# Calculated minimum direct gap and ionisation energy of films with (110) faces

For 13 films with (110) faces, this entry gives minimum direct gap and ionisation energy as obtained from r2SCAN calculations in VASP 6.6.1. Structural relaxation preceded these calculations and was done with PBE.

\begin{tabular}{lrrrr}
\hline
crystal & crystal structure & film & minimum direct gap (eV) & ionisation energy (eV) \\
\hline
AgIO4(110) & I-42m & 14.7 Å & 0.774 & 6.94 \\
K2SiBrF5(110) & – & 12 Å, Br at the surface & 2.281 & 4.31 \\
SnO2(110) & I-42d & 10.3 Å & 2.127 & 8.18 \\
Sc3In2N5(110) & I4/mmm & 4.6 Å & 0.873 & 4.18 \\
K2SiF6(110) & – & 12 Å, F at the surface & 7.783 & 8.79 \\
InAs(110) & zinc blende & 10.9 Å & 0.873 & 5.10 \\
CdTe(110) & – & 12 Å, Te at the surface & 1.645 & 5.55 \\
CuInS2(110) & I-42d & 9.9 Å & 0.818 & 5.22 \\
AgInTe2(110) & I-42d & 7.0 Å & 1.558 & 5.47 \\
Cd5Te3S2(110) & – & 12 Å, S at the surface & 1.192 & 5.65 \\
CaHF(110) & half-Heusler & 11.6 Å & 4.888 & 5.12 \\
SiC(110) & zinc blende & 9.3 Å, H-capped & 2.411 & 5.29 \\
MgO(110) & rock salt & 10.5 Å & 2.579 & 4.85 \\
\hline
\end{tabular}

In this set, the ionisation energy does not follow the minimum direct gap in any recognizable way. In this set the ionisation energy is highest for K2SiF6(110) (8.79 eV) and lowest for Sc3In2N5(110) (4.18 eV).